## The formation energy, density and volume per atom of crystals that contain germanium

For 6 crystals that contain germanium, the formation energy, density and volume per atom come from calculations with r2SCAN in the unnamed plane-wave code. The table collects them. The mean atomic mass column is not computed. It is fixed by the chemical formula.

```
crystal	formation energy (eV/atom)	mean atomic mass (u)	density (g/cm³)	volume per atom (Å³)
HfGe3O8 (I4/mmm)	-1.635	43.70	7.7	9.5
Si2Ge2SnC (I-4m2)	0.430	55.36	4.8	19.1
NiPtSiGe (Pmc2_1)	-0.471	88.62	10.4	14.1
TiGe (R-3m)	-0.281	60.25	6.2	16.2
Ge3Sn3N8 (Pm)	0.081	49.01	5.6	14.4
Hf2Co4Si3Ge (Amm2)	-0.610	74.96	9.3	13.3
```

The volume per atom and the formation energy tend to rise together. A larger volume per atom usually comes with a higher formation energy. TiGe and Ge3Sn3N8 break the tendency. With 16.2 Å³, TiGe has a larger volume per atom than Ge3Sn3N8, which has 14.4 Å³. Yet the formation energy of TiGe, -0.281 eV/atom, is lower than that of Ge3Sn3N8, 0.081 eV/atom. The volume per atom ranges from 9.5 Å³ for HfGe3O8 to 19.1 Å³ for Si2Ge2SnC.